## Table of work function and mean nearest-neighbour distance for films with (010) faces that contain tellurium

For 13 films with (010) faces that contain tellurium, work function and mean nearest-neighbour distance were computed using PBEsol in VASP 6.6.1, and the results are collected below.

```
crystal,crystal structure,film,work function (eV),mean nearest-neighbour distance (Å)
Pt2TeS(010),P2_1/m,7.5 Å,4.79,2.3665
Ni3Te2(010),P2_1/m,5.6 Å,4.63,2.3951
Co3Te4Se2(010),–,"9 Å, Se at the surface",5.04,2.4316
PdPtTe2(010),P2_1/m,8.0 Å,4.64,2.5838
PdPtTe4(010),C2/m,6.1 Å,4.93,2.6172
Bi3SbTe3Se3(010),Cm,6.3 Å,4.90,2.7637
Bi3SbTe4Se2(010),Cm,6.4 Å,4.39,2.7662
BiSbTe2Se(010),Cm,6.4 Å,4.65,2.7928
Ge2Sb2Te5(010),Cm,9.0 Å,4.66,2.7946
Ge2BiSbTe5(010),Cm,9.1 Å,4.61,2.8042
ZrTe(010),Pnma,9.3 Å,3.72,2.8113
RbHfAgTe3(010),P2_1/m,6.2 Å,4.30,2.8713
LaAsTe(010),Pnma,6.2 Å,3.92,2.9071
```

The work function ranges from 3.72 eV for ZrTe(010) to 5.04 eV for Co3Te4Se2(010). Crystals with a larger work function mostly have a smaller mean nearest-neighbour distance, though not in every case. Compare Bi3SbTe3Se3(010) with Ni3Te2(010). The work function of Bi3SbTe3Se3(010) is 4.90 eV, that of Ni3Te2(010) 4.63 eV, and yet the mean nearest-neighbour distance of Bi3SbTe3Se3(010) (2.7637 Å) is larger than that of Ni3Te2(010) (2.3951 Å). Co3Te4Se2(010) is a further exception: its work function of 5.04 eV is larger than the 4.79 eV of Pt2TeS(010), yet its mean nearest-neighbour distance, 2.4316 Å, is larger than that of Pt2TeS(010) (2.3665 Å).